**Degree of spin polarisation near the Fermi level and formation energy: results for crystals of four elements**

The table below lists degree of spin polarisation near the Fermi level and formation energy for 18 crystals of four elements, calculated with PBEsol in GPAW. Unlike the other columns, mean atomic mass follows from the formula alone.

```
crystal             degree of spin polarisation (%)  formation energy (eV/atom)  mean atomic mass (u)
AlGaFe4B4 (Cmmm)                                 10                     -0.3648                    36
AlFeSb2O6 (C2/m)                                 63                     -1.5167                    42
Y2V2S3O3 (P-4m2)                                 68                     -1.9527                    42
Sr2RuSnO6 (P4/mmm)                               14                     -2.0437                    49
BaY2FeO5 (Immm)                                  75                     -2.8233                    50
YMn2GeC (Cmcm)                                    2                     -0.4704                    57
La2VFeS6 (Fm-3m)                                 17                     -1.2635                    58
SrLiMnAs2 (I-4m2)                                14                     -0.6563                    60
TiFeBi2O6 (C2/m)                                 54                     -1.6219                    62
Ti3Mn3InAs (Amm2)                                22                     -0.1419                    62
Fe5Co2NiPd2 (Amm2)                               62                      0.0418                    67
Ti2Fe4PbC (R-3m)                                 37                      0.2606                    67
Mn2GaTlNi4 (R-3m)                                22                     -0.0572                    77
MnCuTeSe (R3m)                                   41                     -0.0913                    81
Ni2CuAgPd2 (Amm2)                                56                      0.3579                    84
Co4CuPdPt2 (P2/m)                                68                      0.0642                    99
Sr2TiCrTe6 (P-3m1)                               11                     -0.7717                   104
CoNiPt4Ru2 (R-3m)                                18                      0.2965                   138
```

Values of degree of spin polarisation near the Fermi level range from 2 % for YMn2GeC to 75 % for BaY2FeO5. Knowing mean atomic mass gives no clear indication of degree of spin polarisation near the Fermi level for these crystals. Mean degree of spin polarisation near the Fermi level is 62 % for the 3 crystals that contain palladium and 31 % for the rest.